## Results for cadmium-doped crystals: substitution energy and density of states near the Fermi level

Below are 11 cadmium-doped crystals with their substitution energy and density of states near the Fermi level. The values come from calculations with PBEsol, run in SIESTA.

\begin{tabular}{lrrrr}
\hline
crystal & crystal structure & defect & substitution energy (eV) & DOS within 0.4 eV of the Fermi level (states/eV per atom) \\
\hline
MnInO3 & P6\_3/mmc & Cd-doped, cell of 30 atoms & 1.407 & 0.122 \\
InAuTe2 & R3m & Cd-doped, cell of 28 atoms & -0.537 & 0.236 \\
BaAl4 & I4/mmm & Cd-doped, −1.5\% biaxial strain in the (001) plane, cell of 25 atoms & -0.045 & 0.280 \\
SnP & rock salt & Cd-doped, cell of 32 atoms & 0.172 & 0.302 \\
LiMg7 & P-6m2 & Cd-doped, +0.5\% biaxial strain in the (0001) plane, cell of 24 atoms & -0.270 & 0.369 \\
CuSe2 & Pnnm & Cd-doped, cell of 24 atoms & -0.517 & 0.427 \\
Li11Mg & P-6m2 & Cd-doped, cell of 48 atoms & -0.618 & 0.436 \\
Pd2Si & I4/mmm & Cd-doped, +1.5\% biaxial strain in the (001) plane, cell of 24 atoms & 1.992 & 0.471 \\
Sb2Te3 & C2/m & Cd-doped, cell of 30 atoms & -0.347 & 0.533 \\
CoTe2 & Pnnm & Cd-doped, cell of 24 atoms & 0.843 & 0.697 \\
Cr4AlGaC2 & P-6m2 & Cd-doped, cell of 32 atoms & 0.928 & 0.852 \\
\hline
\end{tabular}

The density of states near the Fermi level does not follow the substitution energy in any clear way. The density of states near the Fermi level is highest for Cd-doped Cr4AlGaC2 (0.852 states/eV per atom) and lowest for Cd-doped MnInO3 (0.122 states/eV per atom). The energies are for neutral defects. The reference for exchanged atoms is the pure elements.